### Crystals that contain oxygen: densities

Below you'll find the densities of 17 crystals that contain oxygen. Everything was calculated in MACE at the MACE-MPA-0+D3(BJ) level. The mean atomic mass follows directly from the chemical formula, so no calculation was needed for it.

```
crystal     structure  mean atomic mass (u)  density (g/cm³)
SrCu2O2      I4_1/amd                    49              5.7
NaNbO3           Amm2                    33              4.2
Ba2Sc3GaO8         P3                    43              4.0
Sr2ScNbO6        I4/m                    41              5.1
ScInCu2O4       P-3m1                    44              5.4
SrSnO3           Imma                    51              6.3
HfCdO3            R32                    68              8.5
HfSnO4         Pmn2_1                    60              8.0
NaLiTa2O6          R3                    49              7.1
HfSiGe2O8        P3m1                    40              3.0
Mg4ZnCdO6          Cm                    31              4.1
ZrHfGe2O8       I-4m2                    45              6.3
Li3AsO4          Pnma                    20              3.0
Cd3Se3O10        P2_1                    46              5.2
ZrTi3O8            P1                    30              4.0
ZrAl2PbO6       I-42m                    45              7.1
BaHfTiSnO6      F-43m                    58              7.2
```

The 3 crystals that contain tin have a mean density of 7.2 g/cm³, the rest 5.2 g/cm³. In most cases, a crystal with a higher mean atomic mass also has a higher density.

It doesn't hold for SrCu2O2 compared with ZrAl2PbO6. Its mean atomic mass is higher (49 u against 45 u), yet its density, at 5.7 g/cm³, is lower than that of ZrAl2PbO6, at 7.1 g/cm³. So SrCu2O2 has the heavier atoms and still the lower density. The reason is space: its atoms take up 14.4 Å³ each, against 10.6 Å³ for ZrAl2PbO6. Compare Ba2Sc3GaO8 with NaNbO3 as well: Ba2Sc3GaO8 has a higher mean atomic mass, 43 u against 33 u, and still its density of 4.0 g/cm³ is lower than the 4.2 g/cm³ we get for NaNbO3. Why is Ba2Sc3GaO8 less dense than NaNbO3 when its atoms are heavier? Each atom in Ba2Sc3GaO8 occupies 17.9 Å³, compared with 12.9 Å³ in NaNbO3, and that extra room outweighs the extra mass.

The calculations say nothing about whether each of these crystals can be made, and some of them exist only on paper.